### Calculated change in volume per atom, maximum gap near the Fermi level and distance to the site's neighbours of hafnium-doped crystals

Here we have 9 hafnium-doped crystals. For each one the table gives the change in volume per atom, maximum gap near the Fermi level and distance to the site's neighbours. These are calculated values, from PBEsol runs in VASP 6.6.1.

| crystal | crystal structure | defect | change in volume (%) | max. gap near the Fermi level (eV) | mean distance to neighbours (Å) |
|---|---|---|---|---|---|
| Sc2Si2O7 | C2/m | Hf-doped, cell of 33 atoms | 1.066 | 4.5 | 2.09 |
| YAlO3 | R32 | Hf-doped, cell of 40 atoms | -0.977 | 3.8 | 2.13 |
| Si5GeN8 | I-4 | Hf-doped, cell of 28 atoms | 4.012 | 3.2 | 2.01 |
| NbPO5 | P4/nmm | Hf-doped, cell of 28 atoms | 1.092 | 3.0 | 2.02 |
| TaNbO5 | Pm | Hf-doped, cell of 28 atoms | 1.190 | 1.8 | 2.06 |
| GeSnO4 | Cmmm | Hf-doped, cell of 24 atoms | 3.668 | 1.3 | 2.06 |
| Lu2CdS4 | spinel | Hf-doped, cell of 28 atoms | -1.170 | 1.0 | 2.55 |
| ZnO | wurtzite | Hf-doped, cell of 36 atoms | 3.178 | 0.7 | 1.97 |
| Y2ScInN4 | P2/m | Hf-doped, cell of 32 atoms | -1.503 | 0.6 | 2.26 |

For Hf-doped Sc2Si2O7 the maximum gap near the Fermi level is 4.5 eV. No crystal in the table goes above that. For Hf-doped Y2ScInN4 it is 0.6 eV, and none goes below. Look at the change in volume per atom and maximum gap near the Fermi level columns side by side. No clear trend appears in this set.